# Distance to the site's neighbours and change in volume per atom of arsenic-doped crystals

All 8 arsenic-doped crystals in the table were run with MACE-MPA-0 in MACE, and the columns give distance to the site's neighbours and change in volume per atom.

```
crystal     crystal structure                                                              defect  mean distance to neighbours (Å)  change in volume (%)
Sn3PbTe4                 Cmmm                                          As-doped, cell of 32 atoms                           3.0270                 −1.22
SnSeS                      C2                                          As-doped, cell of 24 atoms                           2.7093                  0.26
ZrHf2TiSi8                 Pm                                          As-doped, cell of 24 atoms                           2.7085                  0.80
ZnHg3Se2S2               Pmm2                                          As-doped, cell of 32 atoms                           2.5448                 −0.07
ZnSe                 wurtzite  As-doped, +2% biaxial strain in the (0001) plane, cell of 36 atoms                           2.4155                  0.19
TaSiC2                   P3m1                                          As-doped, cell of 32 atoms                           2.4062                  3.59
Cu2GeS3                  Imm2                                          As-doped, cell of 30 atoms                           2.3690                  0.82
Si2N2O                 Cmc2_1                                          As-doped, cell of 30 atoms                           2.2789                  2.25
```

As-doped TaSiC2 has the largest change in volume per atom here (3.59 %), and As-doped Sn3PbTe4 the smallest (−1.22 %). There is a tendency for distance to the site's neighbours and change in volume per atom to move in opposite directions: where the distance to the site's neighbours is larger, the change in volume per atom is usually smaller. Against the tendency, As-doped SnSeS and As-doped ZnHg3Se2S2 stand the other way round in change in volume per atom: As-doped SnSeS has the larger distance to the site's neighbours (2.7093 Å vs. 2.5448 Å), but a change in volume per atom of 0.26 %, which is larger than −0.07 %. There is also a mismatch between As-doped ZrHf2TiSi8 and As-doped ZnSe. With 2.7085 Å, As-doped ZrHf2TiSi8 has a larger distance to the site's neighbours than As-doped ZnSe at 2.4155 Å, and still the change in volume per atom of As-doped ZrHf2TiSi8, 0.80 %, is larger than the 0.19 % found for As-doped ZnSe. Mean change in volume per atom: 2.21 % for the 3 crystals that contain silicon, 0.00 % for all the others. As-doped ZnSe and As-doped TaSiC2 have nearly the same distance to the site's neighbours (2.4155 Å and 2.4062 Å), yet their change in volume per atom differs clearly, 0.19 % against 3.59 %.